**A table of density of states near the Fermi level and net spin moment per atom for single layers**

We calculated the density of states near the Fermi level and net spin moment per atom for 9 single layers and collected the results in the table below. The method was PBE+D3(BJ), and the program was GPAW.

```
crystal,DOS within 0.2 eV of the Fermi level (states/eV per atom),net moment per atom (μB)
FeRuTeC,0.81,0.4
ZrHfVSe6,0.65,0.2
TiVS4,0.56,0.1
VRhGe2Te6,0.56,0.2
TaVTe4,0.51,0.3
NaTiWO4,0.46,0.1
TiPS3,0.45,0.1
NbCrS4,0.40,0.2
NiPSeS2,0.33,0.4
```

We also compared the density of states near the Fermi level with the net spin moment per atom, but in this table the two showed no clear relation.